## Films that contain platinum, with calculated mean nearest-neighbour distance, surface energy and work function

This entry recorded the mean nearest-neighbour distance, surface energy and work function of 7 films that contain platinum. All values were calculated at the PBEsol level with SIESTA 5.4.2.

```
crystal        crystal structure    film  mean nearest-neighbour distance (Å)  surface energy (J/m²)  work function (eV)
BaPt(11-20)            NiAs type  12.5 Å                               2.8830                   0.94                1.59
Pd2Pt(001)                I4/mmm  17.8 Å                               2.7317                   2.01                5.08
PtTeSe(11-20)               P3m1   9.8 Å                               2.5283                   0.99                4.83
VNiPt(001)                  C2/c   8.5 Å                               2.4968                   2.63                4.85
TiPtSi2(100)              Pmn2_1   6.0 Å                               2.4924                   1.43                4.55
PtSi(010)                   Pnma   7.3 Å                               2.3846                   1.85                4.89
NiPtSi2(110)                P4mm   9.2 Å                               2.3512                   1.09                4.80
```

No crystal in the table exceeded VNiPt(001) in surface energy, which came to 2.63 J/m², and none fell below BaPt(11-20), at 0.94 J/m². A higher surface energy mostly went together with a larger work function. The tendency did not hold for TiPtSi2(100) and PtTeSe(11-20). With a higher surface energy (1.43 J/m² against 0.99 J/m²), TiPtSi2(100) nevertheless had the smaller work function of the two (4.55 eV against 4.83 eV).